## Table of shear moduli for crystals that contain nitrogen

For 13 crystals that contain nitrogen, we calculated the shear moduli with PBEsol in VASP, and the results are collected below. The mean atomic mass is not a calculated result. It follows directly from the chemical formula.

| crystal | structure | shear modulus (GPa) | mean atomic mass (u) |
|---|---|---|---|
| AlSiCN | P3m1 | 142.76 | 20.3 |
| Al5GaN6 | Pm | 116.95 | 24.1 |
| LiFeN | P6_3mc | 46.55 | 25.6 |
| Sc2AlN3 | P-3m1 | 156.85 | 26.5 |
| ZnGeN2 | P3m1 | 80.12 | 41.5 |
| Zn2InPN4 | I-4 | 84.15 | 41.6 |
| GaBAsN | Cm | 94.82 | 42.4 |
| TiMoN2 | P6_3/mmc | 211.04 | 43.0 |
| GaInN2 | P4/mmm | 114.55 | 53.1 |
| AlGaIn4N6 | Cm | 70.62 | 53.3 |
| Y3InN4 | Cmmm | 104.95 | 54.7 |
| Mg3CdI2N2 | Cmm2 | 18.89 | 58.4 |
| Ta2W3CN4 | P-6m2 | 180.77 | 98.1 |

In this set, Mg3CdI2N2 has the lowest shear modulus, at 18.89 GPa, and TiMoN2 the highest shear modulus, at 211.04 GPa. We see no consistent pattern between the shear modulus and the mean atomic mass among these entries.